### Table of volume per atom and shear modulus: crystals that contain oxygen

Below are volume per atom and shear modulus of 15 crystals that contain oxygen, all computed with PBE in the unnamed code.

| crystal | structure | volume per atom (Å³) | shear modulus (GPa) |
|---|---|---|---|
| SrAg4PbO4 | C2 | 19.1 | 10.9 |
| BaCuAgO2 | C2/c | 18.1 | 18.7 |
| BaSrIn2O5 | Cc | 16.8 | 40.0 |
| CaTiTeO2 | P3m1 | 16.8 | 29.6 |
| ZnInTlO4 | R3m | 14.2 | 34.7 |
| SrCaSn2O6 | Pmm2 | 13.8 | 64.5 |
| BaSrHfTiO6 | Pmm2 | 13.8 | 82.2 |
| TiInO3 | cubic perovskite | 12.0 | 68.1 |
| GeSn3O8 | P2/m | 11.9 | 89.8 |
| LuGaO3 | R3c | 11.7 | 63.6 |
| SrGe2PbO6 | P4/mmm | 11.6 | 108.5 |
| LiNbO3 | R3c | 10.9 | 55.2 |
| AlGaO3 | C2/m | 10.4 | 81.6 |
| AlGaO3 | R32 | 9.4 | 111.0 |
| Be3CdO4 | I-42m | 9.0 | 79.3 |

The shear modulus is mostly lower where the volume per atom is larger. Compare BaSrHfTiO6 with LiNbO3. With 13.8 Å³, BaSrHfTiO6 has the larger volume per atom (against 10.9 Å³), yet its shear modulus of 82.2 GPa is higher than the 55.2 GPa of LiNbO3. Another exception: SrGe2PbO6 has a larger volume per atom than Be3CdO4 (11.6 Å³ against 9.0 Å³) and still a higher shear modulus (108.5 GPa against 79.3 GPa). The shear modulus is highest for AlGaO3 (R32), at 111.0 GPa, and lowest for SrAg4PbO4, at 10.9 GPa. Mean shear modulus: 85.4 GPa for the 3 crystals that contain gallium, 56.8 GPa for the rest.